# Results for crystals that contain tungsten: maximum zone-centre phonon frequency without LO shift, Debye temperature and Young's modulus

This section reports calculated maximum zone-centre phonon frequency without LO shift, Debye temperature and Young's modulus for 11 crystals that contain tungsten. All values were obtained with SevenNet-0 as implemented in SevenNet.

| crystal | structure | max. phonon at Γ, no LO shift (cm⁻¹) | elastic Debye temperature (K) | Young's modulus (GPa) |
|---|---|---|---|---|
| WMo7N8 | Cm | 642 | 577.24 | 366.3 |
| WMo2N3 | P6_3/mmc | 719 | 523.56 | 350.1 |
| VW7N8 | P3m1 | 862 | 444.67 | 332.3 |
| WMo3N4 | P-6m2 | 568 | 487.90 | 291.5 |
| TaWMoN3 | R3 | 446 | 408.39 | 255.8 |
| CrWSi4 | Cmmm | 425 | 454.42 | 204.4 |
| TaWMoSi6 | Cm | 344 | 386.02 | 173.2 |
| HfTiW2Si4 | Pmm2 | 430 | 302.83 | 131.9 |
| TaWMo2 | Heusler | 142 | 236.93 | 126.6 |
| TiTaW2 | Heusler | 185 | 210.12 | 106.7 |
| TiTaW2 | F-43m | 186 | 190.33 | 88.1 |

At the two ends of the range in maximum zone-centre phonon frequency without LO shift are TaWMo2, with 142 cm⁻¹, and VW7N8, with 862 cm⁻¹. There is a general tendency for the Young's modulus to be higher in crystals with a higher maximum zone-centre phonon frequency without LO shift. One departure from the trend concerns VW7N8 and WMo7N8. With a maximum zone-centre phonon frequency without LO shift of 862 cm⁻¹, VW7N8 lies above WMo7N8 at 642 cm⁻¹, but its Young's modulus, 332.3 GPa, is lower than that of WMo7N8, 366.3 GPa. The tendency likewise fails for TiTaW2 (F-43m) relative to TaWMo2. With values of 186 cm⁻¹ and 142 cm⁻¹, the maximum zone-centre phonon frequency without LO shift of TiTaW2 (F-43m) is higher, whereas its Young's modulus (88.1 GPa) is lower than that of TaWMo2 (126.6 GPa). For the 5 crystals that contain nitrogen, the maximum zone-centre phonon frequency without LO shift averages 647 cm⁻¹. The corresponding figure for the other crystals is 285 cm⁻¹.